### Results for point defects in crystals that contain gallium: maximum shift of a host atom and maximum gap near the Fermi level

We calculate the maximum shift of a host atom and maximum gap near the Fermi level of 9 point defects in crystals that contain gallium with PBE+D3(BJ) in GPAW 26.7.0, and the table below gives the results.

\begin{tabular}{lrrrr}
\hline
crystal & crystal structure & defect & max. shift of a host atom (Å) & max. gap near the Fermi level (eV) \\
\hline
GaIn3TeSe3 & P3m1 & Se vacancy (site 3 of 3), cell of 31 atoms & 0.296 & 0.267 \\
Ga4TeSe3 & P3m1 & Ga vacancy (site 3 of 4), cell of 31 atoms & 0.826 & 0.362 \\
Ga4TeSe2S & P3m1 & Ga interstitial, cell of 49 atoms & 0.347 & 0.421 \\
GaSe & R3m & Ga-on-Se antisite (site 2 of 2), cell of 28 atoms & 0.163 & 0.534 \\
Ga3InSe4 & P3m1 & In interstitial, −1\% biaxial strain in the (0001) plane, cell of 33 atoms & 0.442 & 0.804 \\
GaSBr & Pmmn & Ga vacancy, cell of 23 atoms & 1.275 & 0.833 \\
Ga2In2SeS3 & P3m1 & S interstitial, cell of 33 atoms & 1.078 & 0.842 \\
Ga2SeS & P-6m2 & S-on-Se antisite, cell of 72 atoms & 0.040 & 1.002 \\
GaS & P6\_3/mmc & Li interstitial, cell of 33 atoms & 0.084 & 1.443 \\
\hline
\end{tabular}

For these crystals, the maximum gap near the Fermi level tells us little about the maximum shift of a host atom: the two show no clear relation. The maximum shift of a host atom is largest for the Ga vacancy in GaSBr, at 1.275 Å, and smallest for the S-on-Se antisite in Ga2SeS, at 0.040 Å.